This table summarizes density of states near the Fermi level and Fermi velocity of 11 crystals of three elements, as computed at the r2SCAN level with VASP. Prior to these calculations, the geometries were relaxed using PBEsol. The mean atomic mass is not a calculated result but follows from the formula.

| crystal | structure | DOS within 0.2 eV of the Fermi level (states/eV per atom) | mean Fermi velocity (×10⁵ m/s) | mean atomic mass (u) |
|---|---|---|---|---|
| NbAg2Rh | P4/mmm | 0.9 | 3.93 | 102.89 |
| HfWN2 | P3m1 | 0.2 | 2.29 | 97.59 |
| TiTaGe2 | Amm2 | 0.4 | 6.48 | 93.52 |
| TiTaCu2 | Pmmm | 0.9 | 4.10 | 88.98 |
| SiGeSn2 | R3m | 0.2 | 4.88 | 84.53 |
| HfNbN2 | P-6m2 | 0.3 | 4.71 | 74.85 |
| TiWN2 | P-6m2 | 0.2 | 2.61 | 64.93 |
| Ti2SiSn | P-6m2 | 0.7 | 4.48 | 60.63 |
| Nb2SiC | R-3m | 0.7 | 5.01 | 56.48 |
| Co2SiGe | P4/mmm | 0.2 | 7.23 | 54.65 |
| TiAlN2 | P3m1 | 0.5 | 2.08 | 25.72 |

- Within this table, Fermi velocity gives little indication of mean atomic mass.
- The 3 crystals that contain germanium have a mean Fermi velocity of 6.20 ×10⁵ m/s, the others 3.65 ×10⁵ m/s.
- Fermi velocities range from 2.08 ×10⁵ m/s for TiAlN2 to 7.23 ×10⁵ m/s for Co2SiGe.